For 8 vanadium-doped crystals, the distance to the site's neighbours and gap between filled and empty levels were calculated in the unnamed code with r2SCAN+rVV10. The results are tabulated here.

```
crystal   crystal structure                                                             defect  mean distance to neighbours (Å)  gap between filled and empty levels (eV)
Ta2O5                  Cmmm                                          V-doped, cell of 28 atoms                           1.9159                                       2.0
ScNbO4                 P2/c                                          V-doped, cell of 48 atoms                           1.9193                                       3.0
Ta3N5                  Cmcm                                          V-doped, cell of 48 atoms                           2.0534                                       1.3
Ag2WSe4                   –                                   V-doped, sheet, cell of 28 atoms                           2.3163                                       0.0
MoS2               P6_3/mmc                                          V-doped, cell of 24 atoms                           2.3493                                       0.0
W2SeS3                 P3m1  V-doped, +1% biaxial strain in the (0001) plane, cell of 24 atoms                           2.3668                                       0.0
ZrPtTeS3               P3m1                                          V-doped, cell of 24 atoms                           2.5660                                       0.0
SrTiO3               I4/mcm                                          V-doped, cell of 40 atoms                           2.6984                                       0.2
```

A larger distance to the site's neighbours mostly goes with a smaller gap between filled and empty levels in this table. Compare V-doped SrTiO3 and V-doped Ag2WSe4: distance to the site's neighbours 2.6984 Å against 2.3163 Å, gap between filled and empty levels 0.2 eV against 0.0 eV. Despite the larger distance to the site's neighbours, V-doped SrTiO3 has the larger gap between filled and empty levels. Mean distance to the site's neighbours: 2.4274 Å for the 3 crystals that contain sulfur, 2.1807 Å for the rest.